What follows is a set of 6 point defects in crystals that contain silver, with the gap between filled and empty levels and maximum atomic spin moment of each worked out by calculation with r2SCAN in GPAW 26.7.0.

| crystal | crystal structure | defect | gap between filled and empty levels (eV) | max. spin moment of an atom (μB) |
|---|---|---|---|---|
| AgGaS2 | I-42d | 25% Pt | 0.228 | 0.528 |
| Na3AgS2 | Ibam | S-on-Ag antisite, cell of 24 atoms | 0.457 | 0.252 |
| CsAgC2 | P4_2/mmc | As-doped, cell of 32 atoms | 0.337 | 0.185 |
| TaAgO3 | R-3c | Ag vacancy, cell of 39 atoms | 0.000 | 0.102 |
| CdCuAgSiTe4 | I-4 | Bi-doped, cell of 40 atoms | 0.035 | 0.080 |
| AlAgS2 | I-42d | Cd-doped, cell of 32 atoms | 0.000 | 0.050 |

On the whole, crystals with a larger maximum atomic spin moment also have a larger gap between filled and empty levels, though the rule is not strict. The trend is not without exceptions. The maximum atomic spin moment of AgGaS2 with 25% Pt is larger than that of the S-on-Ag antisite in Na3AgS2, 0.528 μB compared with 0.252 μB, but the gap between filled and empty levels of AgGaS2 with 25% Pt is smaller: 0.228 eV against 0.457 eV.